In this example we consider 6 point defects in crystals that contain silicon. For each of them the maximum atomic spin moment and change in volume per atom were calculated at the LDA level using Quantum ESPRESSO 7.5, and the results are collected in the following table.

| crystal | crystal structure | defect | max. spin moment of an atom (μB) | change in volume (%) |
|---|---|---|---|---|
| Si2CO6 | C2 | B-doped, cell of 36 atoms | 0.12 | 1.63 |
| Co4SiGe3 | R3 | 25% Fe, −1% biaxial strain in the (0001) plane | 0.41 | 0.15 |
| TiSi2O6 | C222 | 4.17% F | 0.26 | −10.36 |
| Si3Ge3N8 | Pm | C-doped, cell of 28 atoms | 0.38 | 0.99 |
| Zr2SiGeO8 | I-4 | V-doped, cell of 24 atoms | 0.80 | −3.22 |
| In2Si2O7 | C2/m | 14.3% N | 0.45 | 1.86 |

Among these crystals, the change in volume per atom is largest for In2Si2O7 with 14.3% N and smallest for TiSi2O6 with 4.17% F, with values of 1.86 % and −10.36 % respectively. Knowing the maximum atomic spin moment of a crystal in this table does not allow a reliable guess at its change in volume per atom.